# Computed elastic constant C44, density and shear modulus in crystals of space group P4/mmm

Below are 16 crystals of space group P4/mmm. Their elastic constant C44, density and shear modulus come from PET-MAD-S 1.6 calculations run in UPET. Some of these crystals exist only on paper. Calculations like these do not show which of them can be made.

| crystal | C44 (GPa) | density (g/cm³) | shear modulus (GPa) |
|---|---|---|---|
| CsSnI2Br | 5.67 | 4.31 | 8.6 |
| CsRbCl2 | 5.75 | 3.64 | 10.0 |
| Cs2IBr | 7.17 | 4.40 | 8.6 |
| Ca2SnPCl3 | 11.48 | 2.98 | 20.9 |
| ZrHfSi2 | 13.45 | 7.07 | 44.0 |
| Sr2PH | 16.03 | 3.44 | 27.9 |
| LiCuCl2 | 20.19 | 3.55 | 17.3 |
| HgGeTeS | 20.95 | 7.28 | 30.3 |
| BaMg2Pb | 24.85 | 5.10 | 13.8 |
| TaNbS2F4 | 25.49 | 4.42 | 42.5 |
| Sc2AlGaP4 | 32.60 | 3.55 | 53.2 |
| LuAlIn2 | 38.74 | 8.28 | 35.4 |
| ReMoO6 | 65.27 | 5.87 | 119.4 |
| TiCuRu2 | 67.69 | 9.50 | 56.6 |
| Al5PtW2 | 80.99 | 9.58 | 81.6 |
| Hf3TiC4 | 161.43 | 10.93 | 176.6 |

The elastic constant C44 is highest for Hf3TiC4 (161.43 GPa) and lowest for CsSnI2Br (5.67 GPa). The elastic constant C44 and the shear modulus tend to go together. A higher elastic constant C44 usually comes with a higher shear modulus. This does not hold for BaMg2Pb against ZrHfSi2. With 24.85 GPa its elastic constant C44 is higher than the 13.45 GPa of ZrHfSi2, but its shear modulus is lower: 13.8 GPa compared with 44.0 GPa.